We collect here the distance to the site's neighbours and density of states near the Fermi level of 6 gallium-doped crystals. Each value was computed with PBEsol using VASP 6.6.1.

```
crystal   crystal structure                      defect  mean distance to neighbours (Å)  DOS within 0.4 eV of the Fermi level (states/eV per atom)
CoNi2Si6             I4/mmm  Ga-doped, cell of 36 atoms                            2.374                                                        0.2
PtSi                   Pnma  Ga-doped, cell of 32 atoms                            2.649                                                        0.2
Co3NiSi8              Pm-3m  Ga-doped, cell of 24 atoms                            2.365                                                        0.3
Si                 I4_1/amd  Ga-doped, cell of 32 atoms                            2.607                                                        0.4
Ti4As3                I-43d  Ga-doped, cell of 28 atoms                            2.660                                                        0.7
Ru                      hcp  Ga-doped, cell of 36 atoms                            2.694                                                        0.8
```

Of the crystals listed, Ga-doped Ru has the largest distance to the site's neighbours, at 2.694 Å. The smallest distance to the site's neighbours belongs to Ga-doped Co3NiSi8, at 2.365 Å. Where the density of states near the Fermi level is higher, the distance to the site's neighbours is usually larger as well. One exception concerns Ga-doped Co3NiSi8 and Ga-doped PtSi. Of the two, Ga-doped Co3NiSi8 has the higher density of states near the Fermi level, at 0.3 states/eV per atom compared with 0.2 states/eV per atom. Its distance to the site's neighbours of 2.365 Å is nevertheless smaller than the 2.649 Å found for Ga-doped PtSi.